## Crystals that contain calcium, density and mean nearest-neighbour distance

The numbers in this table are calculated, not measured: density and mean nearest-neighbour distance for 11 crystals that contain calcium, from PBE runs in SIESTA. The mean atomic mass doesn't depend on the calculations at all. It follows from the formula.

| crystal | density (g/cm³) | mean atomic mass (u) | mean nearest-neighbour distance (Å) |
|---|---|---|---|
| Ca2ClF3 (R3m) | 2.74 | 28.8 | 2.3869 |
| Ca6As3BrCl2 (P31m) | 2.78 | 51.3 | 2.8413 |
| SrCaS2 (P4/mmm) | 3.08 | 48.0 | 2.9558 |
| Ca2BrF3 (R3m) | 3.24 | 36.2 | 2.4135 |
| CsRb4Ca2As3 (I4/mmm) | 3.41 | 78.0 | 3.4288 |
| Ca2Sn (Pnma) | 3.44 | 66.3 | 3.2253 |
| CaMg2Sn2S5 (I4/mmm) | 3.59 | 48.6 | 2.6866 |
| Ca2MgGe2Pb (P-4m2) | 4.39 | 76.2 | 3.0167 |
| CaFe2P2 (I4/mmm) | 4.89 | 42.7 | 2.3760 |
| CaZr2PbO6 (P4/mmm) | 6.05 | 52.6 | 2.2420 |
| Ca2Au2Pb (P4/mbm) | 8.76 | 136.3 | 3.0035 |

There is a general tendency for a larger mean nearest-neighbour distance to come with a higher mean atomic mass. Not every pair follows it. For SrCaS2 the mean nearest-neighbour distance is 2.9558 Å and for CaZr2PbO6 it is 2.2420 Å, but the mean atomic mass of SrCaS2 (48.0 u) is lower than that of CaZr2PbO6 (52.6 u). The PBE volumes are usually a bit larger than measured ones, which means the densities are a bit too low.